### Computed volume per atom and density for crystals that contain boron

The values in this table come from PBE calculations in VASP and cover the volume per atom and density of 10 crystals that contain boron. The mean atomic mass column derives from the formula of each crystal, not from the calculations.

```
crystal  structure  volume per atom (Å³)  mean atomic mass (u)  density (g/cm³)
MgB5           R3m                   8.2                 13.06             2.66
Al2BN3          Cm                   9.7                 17.80             3.04
AlB3P4       Pm-3m                  11.7                 22.91             3.27
TiB2N3        R-3m                   9.4                 18.58             3.27
BSe       wurtzite                  16.7                 44.89             4.46
HfB10       P4/mmm                   9.6                 26.05             4.53
Zr2B3         R-3c                  14.7                 42.98             4.86
GaB2As3     Cmc2_1                  16.7                 52.68             5.25
B4Sb3P       P-4m2                  16.6                 54.94             5.50
Zr7B         P-6m2                  21.7                 81.17             6.21
```

Where the volume per atom is larger, the mean atomic mass is mostly higher too. BSe departs from this tendency: its volume per atom is larger than that of B4Sb3P (16.7 Å³ against 16.6 Å³), yet its mean atomic mass is lower (44.89 u against 54.94 u). Of all entries, Zr7B reaches the largest volume per atom (21.7 Å³), while MgB5 shows the smallest (8.2 Å³).